## Calculated density and volume per atom of crystals that contain copper

For 7 crystals that contain copper, the density and volume per atom were calculated with MACE-MPA-0+D3(BJ), using MACE. The results are gathered in the table below. The mean atomic mass follows from the formula alone, so it is not among the calculated results.

| crystal | mean atomic mass (u) | density (g/cm³) | volume per atom (Å³) |
|---|---|---|---|
| AlCuO2 (P6_3/mmc) | 30.63 | 5.053 | 10.1 |
| ScInCu2O4 (P312) | 43.86 | 5.405 | 13.5 |
| CuPbF6 (P-1) | 48.09 | 5.596 | 14.3 |
| NaY2CuS4 (Cmcm) | 49.07 | 3.903 | 20.9 |
| AlCuTe2 (I-42d) | 86.43 | 5.297 | 27.1 |
| Cu2HgSnSe4 (I-42m) | 95.28 | 6.480 | 24.4 |
| Cs2InCuI6 (Fm-3m) | 120.56 | 5.128 | 39.0 |

The volume per atom ranges from 10.1 Å³ for AlCuO2 to 39.0 Å³ for Cs2InCuI6. Crystals with a larger volume per atom tend to have a higher mean atomic mass as well. We should not read too much into this tendency. For AlCuTe2 the volume per atom is 27.1 Å³ and for Cu2HgSnSe4 it is 24.4 Å³, so AlCuTe2 has the larger volume per atom. Its mean atomic mass, however, is lower, at 86.43 u against 95.28 u.